### Computed gap between filled and empty levels, defect formation energy, outward shift of the neighbours and maximum shift of a host atom for a set of point defects in crystals that contain selenium

The table below lists the gap between filled and empty levels, defect formation energy, outward shift of the neighbours and maximum shift of a host atom of 10 point defects in crystals that contain selenium. All values were calculated with r2SCAN in VASP.

| crystal | crystal structure | defect | gap between filled and empty levels (eV) | defect formation energy (eV) | mean outward shift of neighbours (Å) | max. shift of a host atom (Å) |
|---|---|---|---|---|---|---|
| Pb2SeS | R-3m | S vacancy, cell of 27 atoms | 0.535 | 2.46 | −0.035 | 0.1 |
| SnPb2Se3 | P-3m1 | Sn vacancy, cell of 23 atoms | 0.000 | 1.46 | 0.024 | 0.1 |
| Al4CdP4Se | R3m | P-on-Al antisite (site 1 of 4), cell of 40 atoms | 0.000 | 3.34 | −0.022 | 0.1 |
| Zn5HgSe6 | Pm | Zn vacancy (site 1 of 5), cell of 23 atoms | 0.000 | 3.50 | −0.088 | 0.2 |
| AlGaAg2Se4 | I-4 | Al vacancy, cell of 31 atoms | 0.000 | 4.71 | −0.092 | 0.2 |
| Zn2Pb6Se5S3 | Pm | Pb-on-S antisite (next to 3 Pb), cell of 32 atoms | 0.000 | 3.25 | 0.138 | 0.2 |
| Zn5TeSeS3 | Imm2 | Zn vacancy (site 2 of 5), cell of 29 atoms | 0.697 | 2.31 | −0.295 | 0.6 |
| Zn2Cd2SeS3 | Pm | S vacancy (site 3 of 3), cell of 31 atoms | 2.199 | 2.42 | −0.277 | 0.7 |
| MgCd4Te2Se3 | Cm | Se vacancy (next to 4 Cd), cell of 29 atoms | 1.694 | 3.04 | −0.183 | 0.9 |
| Al8Te4SeS3 | – | Al vacancy (site 3 of 4), sheet, cell of 31 atoms | 0.000 | 1.42 | −0.235 | 1.6 |

If only the 3 crystals that contain tellurium are considered, a mean maximum shift of a host atom of 1.0 Å is obtained, compared with 0.2 Å for the remaining crystals. As a rule, crystals with a larger outward shift of the neighbours are seen to have a smaller maximum shift of a host atom, although there are exceptions. The trend does not hold everywhere. Compared with the S vacancy in Pb2SeS, the Pb-on-S antisite in Zn2Pb6Se5S3 has a larger outward shift of the neighbours (0.138 Å against −0.035 Å), but its maximum shift of a host atom is larger (0.2 Å against 0.1 Å). The defect energies are given for neutral defects, with atoms exchanged with the pure elements.